**Calculated density, mean nearest-neighbour distance and formation energy of crystals that contain carbon**

For 11 crystals that contain carbon, the density, mean nearest-neighbour distance and formation energy were computed with rev-vdW-DF2. The program used was VASP. The table summarises the results. We should point out that the mean atomic mass is simply obtained from the formula and was not calculated.

```
crystal	structure	density (g/cm³)	mean nearest-neighbour distance (Å)	formation energy (eV/atom)	mean atomic mass (u)
Si4GeC3	P6_3mc	3.5	1.96	0.031	27.63
TiSiC2	Pmm2	3.7	1.79	0.262	24.99
B2SeC	R3m	4.2	1.74	0.222	28.15
Si3Sn2C5	R3m	4.8	1.87	0.660	38.17
Si5Ge3Sn3C5	P3m1	4.9	2.09	0.396	48.41
TaSi5Ge3C3	P3m1	5.3	2.16	0.169	47.94
Ge2C	I4/mmm	5.8	2.41	1.308	52.42
GeSn6C7	R3m	6.5	1.97	0.997	62.07
Zr4Ge3Pb4C5	P3m1	7.2	2.38	0.604	91.98
Ge2Pb5C5	P3m1	9.1	2.36	1.365	103.44
TaSnPbC	R3m	10.0	2.32	0.474	129.72
```

- Among these crystals, the density is highest for TaSnPbC and lowest for Si4GeC3, with values of 10.0 g/cm³ and 3.5 g/cm³ respectively.
- The table suggests a connection between density and mean atomic mass. Crystals with a higher density usually show a higher mean atomic mass as well.
- The trend does not hold for TiSiC2 and Si4GeC3. Although the density of TiSiC2 is higher (3.7 g/cm³ compared with 3.5 g/cm³), its mean atomic mass of 24.99 u is lower than the 27.63 u of Si4GeC3.
- Although the atoms of Si4GeC3 are heavier on average than those of TiSiC2, Si4GeC3 has the lower density. This follows from the volumes per atom, 13.09 Å³ for Si4GeC3 and 11.26 Å³ for TiSiC2. Density equals mean atomic mass divided by volume per atom, and here the larger volume outweighs the larger mass.